The table lists the effective electron mass, effective hole mass, density and band gap of 9 crystals of space group P-3m1 that contain oxygen, calculated with r2SCAN in VASP.

```
crystal     electron mass (mₑ)  hole mass (mₑ)  density (g/cm³)  band gap (eV)
Sb2O3                      0.3            0.80              6.9           0.63
Bi2O3                      0.3            1.02             10.1           1.48
As2O3                      0.3            0.82              5.7           0.99
Hf2N2O                     0.5            0.35             11.4           2.16
La2LuAl3O9                 0.5            0.85              7.2           3.87
Nb2Pb4O9                   0.5            1.54              8.0           2.70
Sc2O3                      0.9            0.84              4.1           3.93
La2SO2                     1.0            1.58              5.7           3.39
Zr2TiO6                    2.0            0.73              5.8           2.36
```

A larger band gap tends to go with a larger effective electron mass. Compare La2LuAl3O9 with Zr2TiO6: La2LuAl3O9 has the larger band gap (3.87 eV versus 2.36 eV) but the smaller effective electron mass (0.5 mₑ versus 2.0 mₑ).